For 6 films with (001) faces that contain germanium, the ionisation energy, minimum direct gap and electron affinity were calculated with LDA. The calculations were run in SIESTA 5.4.2, and the results are collected in the table. The calculations were done on structures that had previously been relaxed with PBEsol.

```
crystal          crystal structure              film  ionisation energy (eV)  minimum direct gap (eV)  electron affinity (eV)
SiGe(001)                     C2/c  11.1 Å, H-capped                     4.9                     1.14                    3.79
SiGeO4(001)                P-42_1m            16.7 Å                     6.5                     0.84                    5.64
MgGeO3(001)                   C2/m            18.7 Å                     6.6                     2.49                    4.20
Al2Ga2GeO8(001)               C2/m             7.6 Å                     7.0                     1.19                    5.83
TiGeO4(001)                 I4_1/a            10.2 Å                     7.4                     2.65                    4.90
HfGeO4(001)                 I4_1/a             7.8 Å                     7.8                     3.84                    4.14
```

In general, the ionisation energy is higher where the minimum direct gap is larger. An exception is found for SiGe(001) and SiGeO4(001): the minimum direct gap of SiGe(001) is larger (1.14 eV against 0.84 eV), yet its ionisation energy is lower (4.9 eV against 6.5 eV). Among the listed crystals, the minimum direct gap is largest for HfGeO4(001), at 3.84 eV, and smallest for SiGeO4(001), at 0.84 eV.